The following table gives calculated values for 10 crystals of space group P3m1: the formation energy, mean nearest-neighbour distance and Fermi velocity, obtained with PBE in VASP.

```
crystal	formation energy (eV/atom)	mean nearest-neighbour distance (Å)	mean Fermi velocity (×10⁵ m/s)
GaCuSe2	-0.40	2.42	2.438
HfNbN2	-1.01	2.06	2.821
ZrTaN2	-0.97	2.04	2.898
AgPt2Ru	0.17	2.73	3.026
AlInBiAs	-0.05	2.68	3.317
TaCrN2	-0.60	1.93	3.655
SiPb3	0.42	2.80	4.787
TiWN	-0.77	2.10	5.219
AlCuRh	-0.28	2.55	5.378
InAuPtSn	-0.38	2.77	8.349
```

The mean nearest-neighbour distance mostly follows the formation energy: crystals with a higher formation energy generally show a larger mean nearest-neighbour distance. The trend does not hold for AlInBiAs and InAuPtSn. Although AlInBiAs has the higher formation energy, −0.05 eV/atom compared with −0.38 eV/atom, its mean nearest-neighbour distance of 2.68 Å is smaller than that of InAuPtSn, 2.77 Å.